# The band gap and formation energy of crystals that contain oxygen

Calculations with PBE in CP2K provide the band gap and formation energy of the 10 crystals that contain oxygen gathered in the table below. The mean atomic mass is listed alongside the calculated values, although it follows simply from the composition given by the formula.

```
crystal      structure  band gap (eV)  mean atomic mass (u)  formation energy (eV/atom)
ZnSnO2              Cm            1.0                 54.02                       -1.21
VMoO5             Amm2            0.0                 32.41                       -2.01
Nb2Pb4O9         P-3m1            2.4                 77.24                       -1.76
Li2VO3              Cc            0.0                 18.80                       -2.28
SiSn3O8             P2            1.0                 42.68                       -1.63
InClO             Fddd            0.0                 55.42                       -1.08
BaSr3Sn4O12      Im-3m            0.3                 53.35                       -2.03
HfWO4             Cmmm            0.0                 71.05                       -2.56
Li2WO3            C2/c            0.0                 40.95                       -2.00
Zn3SeO2           Imm2            0.0                 51.18                       -1.08
```

The formation energy and the mean atomic mass of these crystals do not appear to be related in any clear way.

It is well established that PBE tends to give band gaps smaller than those found by measurement.